Calculated volume per atom and density for crystals of three elements

Listed below are the volume per atom and density of 6 crystals of three elements. The values were calculated with VASP at the PBE level. The values of the mean atomic mass are derived from the composition alone and are not results of the calculations.

| crystal | structure | volume per atom (Å³) | mean atomic mass (u) | density (g/cm³) |
|---|---|---|---|---|
| Mg5CdSe6 | P1 | 27.40 | 59 | 3.57 |
| Ga2InAs3 | Cmc2_1 | 25.61 | 80 | 5.18 |
| TiPd3Ge | P4/mmm | 23.18 | 88 | 6.30 |
| AlBAs2 | I-42d | 18.31 | 47 | 4.25 |
| AuCF | P4/mmm | 13.92 | 76 | 9.06 |
| GdScO3 | Pnma | 12.68 | 50 | 6.55 |

A broad inverse correlation between density and volume per atom is observed, with a higher density mostly going together with a smaller volume per atom. This tendency is not followed by Ga2InAs3 and AlBAs2. Although the density of Ga2InAs3 is higher (5.18 g/cm³ against 4.25 g/cm³), its volume per atom of 25.61 Å³ is larger than the 18.31 Å³ of AlBAs2. Ga2InAs3 is found to be denser than AlBAs2, although its volume per atom is larger. This is explained by the heavier atoms of Ga2InAs3, with a mean atomic mass of 80 u against 47 u. With 27.40 Å³, the volume per atom of Mg5CdSe6 is the largest in the set. The smallest volume per atom, 12.68 Å³, is calculated for GdScO3.